**Lattice parameter a, density, minimum optical phonon frequency and maximum zone-centre phonon frequency without LO shift: results for crystals of space group P-4m2**

This table holds lattice parameter a, density, minimum optical phonon frequency and maximum zone-centre phonon frequency without LO shift for 6 crystals of space group P-4m2. The calculations used PBEsol+D3 as implemented in SIESTA 5.4.2.

\begin{tabular}{lrrrr}
\hline
crystal & a (Å) & density (g/cm³) & min. optical phonon at Γ (cm⁻¹) & max. phonon at Γ, no LO shift (cm⁻¹) \\
\hline
GaIn3Sb2As2 & 4.39 & 5.6 & 40.29 & 223.4 \\
In2AsN & 3.93 & 6.2 & 58.72 & 405.6 \\
In2AsP & 4.23 & 5.2 & 52.25 & 306.9 \\
GaIn3Bi2As2 & 4.47 & 6.5 & 22.60 & 207.8 \\
InCuSe2 & 4.13 & 5.8 & 45.58 & 222.5 \\
In2SbAs & 4.46 & 5.7 & 39.66 & 203.6 \\
\hline
\end{tabular}

The minimum optical phonon frequency and the lattice parameter a mostly run against each other: a higher minimum optical phonon frequency usually means a smaller lattice parameter a. In2AsP is an exception. Its minimum optical phonon frequency is higher than that of InCuSe2 (52.25 cm⁻¹ against 45.58 cm⁻¹), but its lattice parameter a is larger (4.23 Å against 4.13 Å). GaIn3Bi2As2 has the largest lattice parameter a, at 4.47 Å. In2AsN has the smallest lattice parameter a, at 3.93 Å.